### Table of band gap, ionisation energy and electron affinity for sheets that contain platinum

This page lists the band gap, ionisation energy and electron affinity of 7 sheets that contain platinum. I calculated all values with r2SCAN in VASP 6.6.1. The crystal structures were relaxed with PBE before these calculations.

\begin{tabular}{lrrr}
\hline
crystal & band gap (eV) & ionisation energy (eV) & electron affinity (eV) \\
\hline
PtSnSe4 & 1.078 & 5.8 & 4.74 \\
PtSnS4 & 1.481 & 6.4 & 4.96 \\
Pt3Se4S2 & 1.701 & 6.2 & 4.48 \\
ZrTiPtS6 & 1.175 & 6.4 & 5.27 \\
PtS2 & 1.981 & 6.6 & 4.66 \\
Pt2SnS6 & 2.184 & 6.7 & 4.51 \\
Pt3Se2S4 & 1.816 & 6.4 & 4.55 \\
\hline
\end{tabular}

Crystals with a larger band gap mostly have a higher ionisation energy as well, though not in every case. Pt3Se4S2 does not fit the trend. Compared with ZrTiPtS6, its band gap is larger (1.701 eV against 1.175 eV), while its ionisation energy is lower (6.2 eV against 6.4 eV).

Averaged over the 3 crystals that contain selenium, the ionisation energy is 6.1 eV, against 6.5 eV for the rest. The highest ionisation energy in the table belongs to Pt2SnS6 (6.7 eV), the lowest to PtSnSe4 (5.8 eV).